For 6 potassium-doped crystals, we collect here the substitution energy, density of states near the Fermi level and distance to the site's neighbours as calculated with r2SCAN using VASP.

| crystal | crystal structure | defect | substitution energy (eV) | DOS within 0.4 eV of the Fermi level (states/eV per atom) | mean distance to neighbours (Å) |
|---|---|---|---|---|---|
| Sr2TiNbO6 | I4/m | K-doped, cell of 30 atoms | 1.53 | 0.19 | 2.8417 |
| SrCu4As2 | R-3m | K-doped, cell of 28 atoms | 1.42 | 0.20 | 3.3859 |
| SrCd | CsCl type | K-doped, cell of 32 atoms | 1.01 | 0.72 | 3.5795 |
| MoP | WC type | K-doped, cell of 36 atoms | 5.32 | 0.38 | 2.6433 |
| BaSi2 | P6/mmm | K-doped, cell of 36 atoms | 1.46 | 0.52 | 3.5160 |
| SrSi2 | I4_1/amd | K-doped, cell of 30 atoms | 1.89 | 0.31 | 3.3233 |

The distance to the site's neighbours spans from 2.6433 Å for K-doped MoP up to 3.5795 Å for K-doped SrCd. In this set the distance to the site's neighbours and the substitution energy pull in opposite directions: where the distance to the site's neighbours is larger, the substitution energy is mostly lower. K-doped BaSi2 does not fit this tendency: its distance to the site's neighbours is larger than that of K-doped SrCu4As2 (3.5160 Å against 3.3859 Å), yet its substitution energy is higher (1.46 eV against 1.42 eV). The defects are neutral, and their energies refer to atoms exchanged with the pure elements.